# Results for crystals of space group R-3m that contain platinum: density of states near the Fermi level, lattice parameter a and minimum optical phonon frequency

The table lists the density of states near the Fermi level, lattice parameter a and minimum optical phonon frequency of 6 crystals of space group R-3m that contain platinum, calculated with r2SCAN in the unnamed code.

```
crystal  DOS within 0.2 eV of the Fermi level (states/eV per atom)  a (Å)  min. optical phonon at Γ (cm⁻¹)
CuPt                                                          0.39   2.72                            111.8
AgPt                                                          0.37   2.78                             71.7
CoPtO2                                                        0.11   2.82                            164.0
AuPt                                                          0.52   2.82                             62.7
Au3Pt2                                                        0.43   2.84                             29.8
AlPt                                                          0.25   2.91                            164.6
```

In general, the minimum optical phonon frequency was lower where the density of states near the Fermi level was higher. An exception appeared between CuPt and AgPt. The density of states near the Fermi level was 0.39 states/eV per atom for CuPt and 0.37 states/eV per atom for AgPt, but the minimum optical phonon frequency was 111.8 cm⁻¹ and 71.7 cm⁻¹, so the minimum optical phonon frequency of CuPt was higher. Down one group of the periodic table, the minimum optical phonon frequency fell steadily: CuPt 111.8 cm⁻¹, AgPt 71.7 cm⁻¹, AuPt 62.7 cm⁻¹. AlPt had the highest minimum optical phonon frequency, at 164.6 cm⁻¹, and Au3Pt2 the lowest, at 29.8 cm⁻¹.